The table lists the Young's modulus, Poisson's ratio and heat capacity at 300 K of 16 crystals that contain titanium, calculated with PET-OMAD-S in UPET. Unlike the other columns, the mean atomic mass comes from the formula alone, not from the calculations.

```
crystal            Young's modulus (GPa)  Poisson's ratio  mean atomic mass (u)  isobaric heat capacity at 300 K (J/(K·mol of atoms))
TiNb2B6 (R-3m)                       481            0.162                  33.2                                                 16.13
TiNbC2 (P-6m2)                       211            0.334                  41.2                                                 17.95
HfTi3C4 (Pm-3m)                      358            0.229                  46.3                                                 18.39
Zr2TiC3 (I4/mmm)                     371            0.216                  44.4                                                 18.89
TiBe (CsCl type)                     186            0.257                  28.4                                                 19.59
PbTiO3 (P4mm)                        108            0.262                  60.6                                                 20.55
TiNiSi (Pnma)                        260            0.248                  44.9                                                 21.78
TiNiRuSi2 (I-4m2)                    165            0.348                  52.8                                                 21.90
Ti2BeRu (P4/mmm)                     168            0.327                  51.5                                                 22.11
TiSe (WC type)                       212            0.206                  63.4                                                 23.04
ScTiRu2 (P4/mmm)                     190            0.316                  73.7                                                 23.36
TiAs (NiAs type)                     143            0.297                  61.4                                                 23.47
Sc3TiRu4 (Im-3m)                     155            0.333                  73.4                                                 23.55
Ti2PtW (P4/mmm)                      189            0.336                 118.7                                                 23.76
TiTaMo2 (Heusler)                     97            0.413                 105.2                                                 23.80
Ti3Sb (Pm-3n)                         97            0.353                  66.3                                                 23.96
```

Of all entries, TiTaMo2 has the highest Poisson's ratio, at 0.413, and TiNb2B6 the lowest Poisson's ratio, at 0.162. Crystals with a higher Young's modulus mostly have a lower Poisson's ratio. The tendency does not hold for Ti2PtW and PbTiO3. Although Ti2PtW has a higher Young's modulus (189 GPa against 108 GPa), its Poisson's ratio is higher than that of PbTiO3 (0.336 against 0.262). A similar Young's modulus, 211 GPa for TiNbC2 and 212 GPa for TiSe, does not bring a similar Poisson's ratio. The values are 0.334 and 0.206.